Below you'll find 9 crystals that contain scandium with their transverse speed of sound, elastic constant C13, phonon-limited electron mobility at 300 K and phonon-limited hole mobility at 300 K. These are calculated values. The method was PBEsol, run in Quantum ESPRESSO. Mobilities combine HSE06 bands (VASP) with GGA electron–phonon couplings (Quantum ESPRESSO).

| crystal | structure | transverse speed of sound (km/s) | C13 (GPa) | electron mobility at 300 K (cm²/(V s)) | hole mobility at 300 K (cm²/(V s)) |
|---|---|---|---|---|---|
| Sc4C3 | R-3m | 3.6 | 90 | 54.0 | 60 |
| ScAl2GaN4 | R-3m | 5.8 | 86 | 203.2 | 101 |
| Sc2AlGaN4 | R3m | 5.3 | 96 | 279.9 | 155 |
| YScAl2N4 | R3m | 5.4 | 93 | 311.2 | 276 |
| Y2ScGaN4 | R-3m | 3.8 | 98 | 322.2 | 147 |
| Sc2AlN3 | I4/mmm | 6.3 | 130 | 435.0 | 257 |
| ScInN2 | P-4m2 | 2.9 | 123 | 596.5 | 44 |
| ScGaN2 | R3m | 3.4 | 97 | 813.9 | 32 |
| ScGa2N3 | I-4m2 | 3.5 | 139 | 1053.5 | 96 |

- For elastic constant C13, ScGa2N3 is at the top with 139 GPa. ScAl2GaN4 is at the bottom with 86 GPa.
- Crystals with a higher phonon-limited electron mobility at 300 K mostly have a higher elastic constant C13 as well. It is a tendency, not a strict rule.
- Against this, ScGaN2 has a higher phonon-limited electron mobility at 300 K than Sc2AlN3 (813.9 cm²/(V s) against 435.0 cm²/(V s)). Its elastic constant C13, 97 GPa, is lower than that of Sc2AlN3, 130 GPa.

Keep in mind that these calculations say nothing about whether each crystal can actually be made. A few are known only on paper.